### Computed maximum gap near the Fermi level, distance to the site's neighbours and change in volume per atom of point defects in crystals that contain mercury

The maximum gap near the Fermi level, distance to the site's neighbours and change in volume per atom shown in the table for 8 point defects in crystals that contain mercury are not measured but computed, using PBEsol as implemented in the unnamed code.

| crystal | crystal structure | defect | max. gap near the Fermi level (eV) | mean distance to neighbours (Å) | change in volume (%) |
|---|---|---|---|---|---|
| ZnCd5Hg2Se8 | Cm | 12.5% I | 0.26 | 3.0392 | 5.3 |
| HgTe | P3_221 | Sb-doped, +2.25% biaxial strain in the (0001) plane, cell of 24 atoms | 0.27 | 2.7107 | -0.9 |
| Zn5HgTe5Se | P3m1 | Li-doped, cell of 36 atoms | 0.62 | 2.6747 | -0.1 |
| MgHgTe2 | I-42d | 10% Ag | 0.65 | 2.7271 | -0.6 |
| CdHgS2 | Pna2_1 | Zn-doped, cell of 32 atoms | 0.41 | 2.3456 | -1.7 |
| Zn5HgSeS5 | P3m1 | Cl-doped, cell of 48 atoms | 0.62 | 2.5532 | 1.4 |
| AlCuHg2S4 | I-4 | Bi-doped, cell of 40 atoms | 0.56 | 2.7470 | 1.5 |
| MgCdHg3S5 | Imm2 | 16.7% Ag | 0.32 | 2.4764 | -1.4 |

The two ends of the table in maximum gap near the Fermi level are MgHgTe2 with 10% Ag, with 0.65 eV, and ZnCd5Hg2Se8 with 12.5% I, with 0.26 eV, the former having the largest maximum gap near the Fermi level and the latter the smallest maximum gap near the Fermi level. Comparing the distance to the site's neighbours with the maximum gap near the Fermi level across the table, we find no consistent pattern connecting them. Although Sb-doped HgTe and MgHgTe2 with 10% Ag hardly differ in distance to the site's neighbours (2.7107 Å and 2.7271 Å), they are clearly apart in maximum gap near the Fermi level, the values being 0.27 eV for Sb-doped HgTe and 0.65 eV for MgHgTe2 with 10% Ag. If we separate out the 3 crystals that contain cadmium, their mean maximum gap near the Fermi level is 0.33 eV, while the others average 0.54 eV.